**The mean nearest-neighbour distance, minimum direct gap and formation energy of crystals that contain lithium**

Each of the 14 crystals that contain lithium in the table has its mean nearest-neighbour distance, minimum direct gap and formation energy from a calculation with LDA, run in VASP 6.6.1.

| crystal | structure | mean nearest-neighbour distance (Å) | minimum direct gap (eV) | formation energy (eV/atom) |
|---|---|---|---|---|
| CaLiBi | half-Heusler | 3.055 | 1.7 | -0.771 |
| KLiTe | P4/nmm | 3.008 | 2.6 | -1.121 |
| SrLi4P2 | R-3m | 2.559 | 1.7 | -0.902 |
| Li5AuCl6 | C2/m | 2.383 | 3.0 | -1.664 |
| LiPSe2 | Cm | 2.349 | 0.2 | -0.534 |
| Li2GeS3 | Cc | 2.237 | 2.5 | -0.992 |
| Li2TaNbN4 | C2/m | 2.116 | 1.0 | -1.308 |
| LiLaSn2O6 | Pmm2 | 2.074 | 2.3 | -2.475 |
| RbLiTa2O6 | Pmm2 | 2.019 | 2.2 | -2.986 |
| LiNbO3 | R3c | 1.908 | 3.5 | -2.957 |
| LiNbN2 | R-3m | 1.898 | 1.3 | -1.048 |
| Li2TaNbO6 | Amm2 | 1.883 | 3.4 | -2.803 |
| Li2TaVO6 | R3 | 1.848 | 2.4 | -2.837 |
| LiF | wurtzite | 1.820 | 7.8 | -3.150 |

In general, the minimum direct gap is smaller where the formation energy is higher, though not in every case. Li5AuCl6 and RbLiTa2O6 go against the tendency. With -1.664 eV/atom against -2.986 eV/atom, the formation energy of Li5AuCl6 is higher, while its minimum direct gap, 3.0 eV, is larger than that of RbLiTa2O6, 2.2 eV. Of all entries, LiF shows the largest minimum direct gap and LiPSe2 the smallest minimum direct gap.